For 12 crystals that contain niobium, formation energy and volume per atom were computed using PET-OMAD-S in UPET, and the results are collected below.

\begin{tabular}{lrrr}
\hline
crystal & structure & formation energy (eV/atom) & volume per atom (Å³) \\
\hline
Nb2CN & Fd-3m & -0.9698 & 10.833 \\
NbRh & P4/mmm & -0.4196 & 15.308 \\
Nb3Si & Pm-3n & -0.4097 & 16.217 \\
NbPd2 & I4/mmm & -0.4087 & 15.560 \\
Nb2CN & C2/m & -0.9373 & 10.807 \\
Nb3Al2W3 & R32 & -0.1022 & 16.051 \\
TaNbMo2 & P2/m & -0.0751 & 16.341 \\
Nb2CN & R-3m & -0.9705 & 10.833 \\
Nb3AlC2 & P6\_3/mmc & -0.6018 & 13.272 \\
NbPtSi2 & Pmmm & -0.6106 & 14.282 \\
HfTi2NbSi8 & Amm2 & -0.6344 & 14.566 \\
TaNbMo4P6 & Cm & -0.8497 & 14.528 \\
\hline
\end{tabular}

Sorting by formation energy puts the crystals roughly, but not strictly, in order of rising volume per atom. Compare Nb3AlC2 with HfTi2NbSi8. The formation energy of Nb3AlC2 is -0.6018 eV/atom, that of HfTi2NbSi8 -0.6344 eV/atom, and yet the volume per atom of Nb3AlC2 (13.272 Å³) is smaller than that of HfTi2NbSi8 (14.566 Å³).